Crystals of space group Fddd that contain oxygen: computed lattice parameter b, mean nearest-neighbour distance, lattice parameter c and band gap

Using VASP with r2SCAN, the lattice parameter b, mean nearest-neighbour distance, lattice parameter c and band gap were calculated for 7 crystals of space group Fddd that contain oxygen, and the table below gives the values.

```
crystal    b (Å)  mean nearest-neighbour distance (Å)   c (Å)  band gap (eV)
BiOF      8.2105                               2.3018  11.414           3.44
Na2SO4    9.6898                               1.7183  12.221           6.02
Ag2SO4   10.9742                               1.7330  12.516           1.65
Na2SeO4  10.0724                               1.8448  12.535           4.28
Ag2SeO4  11.0520                               1.8606  12.831           0.79
SiO2      9.4276                               1.6074  14.740           6.40
SnO2     11.2958                               1.9244  17.236           2.66
```

Among these crystals, the largest lattice parameter b belongs to SnO2 (11.2958 Å) and the smallest lattice parameter b to BiOF (8.2105 Å). Where the lattice parameter b is larger, the band gap is mostly smaller. For Na2SO4 and BiOF the tendency does not hold. With 9.6898 Å, the lattice parameter b of Na2SO4 is larger than the 8.2105 Å of BiOF, yet its band gap, 6.02 eV, is larger than 3.44 eV.